# Table of minimum direct gap and effective electron mass: crystals of space group P3m1

For 10 crystals of space group P3m1, minimum direct gap and effective electron mass were calculated with PBE in CP2K, and the table gives the results. Structures come from an earlier relaxation with LDA. Mean atomic mass needs no calculation and is derived from the formula.

| crystal | minimum direct gap (eV) | mean atomic mass (u) | electron mass (mₑ) |
|---|---|---|---|
| LaScO3 | 3.889 | 46 | 0.98 |
| LaYO3 | 4.463 | 55 | 0.86 |
| Si5SnC6 | 2.421 | 28 | 0.43 |
| YAlGaN3 | 1.459 | 38 | 0.38 |
| LaAlO3 | 2.820 | 43 | 0.38 |
| Al4GaInN6 | 1.629 | 31 | 0.37 |
| YScGaN3 | 1.752 | 41 | 0.35 |
| LaInO3 | 1.760 | 60 | 0.28 |
| YGaBiN3 | 0.564 | 68 | 0.15 |
| AlGaIn4N6 | 0.398 | 53 | 0.07 |

Minimum direct gap ranges from 0.398 eV for AlGaIn4N6 to 4.463 eV for LaYO3. Broadly, minimum direct gap rises with effective electron mass.

The tendency fails for YAlGaN3 and LaInO3: effective electron mass 0.38 mₑ against 0.28 mₑ, minimum direct gap 1.459 eV against 1.760 eV. The crystal with the larger effective electron mass, YAlGaN3, has the smaller minimum direct gap. Split by whether they contain gallium, the crystals give mean minimum direct gaps of 1.160 eV for the 5 that do and 3.071 eV for the others. Not all of these crystals are necessarily possible to make, which these calculations cannot show, and some exist only on paper.